Unnamed-code calculations with PBEsol gave the band gap and maximum zone-centre phonon frequency without LO shift of the 8 crystals of space group R-3 set out in the table.

```
crystal    band gap (eV)  max. phonon at Γ, no LO shift (cm⁻¹)
PdSnH6               0.0                                  1741
CdSiO3               2.5                                   758
BaTiO3               3.6                                   681
La2InFeO6            0.4                                   632
LiAuF6               2.1                                   615
CoSnO3               0.0                                   572
MnSnO3               0.0                                   563
RbBiF6               3.1                                   535
```

The 3 crystals that contain tin have a mean band gap of 0.0 eV, against 2.3 eV for the others. No obvious pattern links the maximum zone-centre phonon frequency without LO shift of these crystals to their band gap.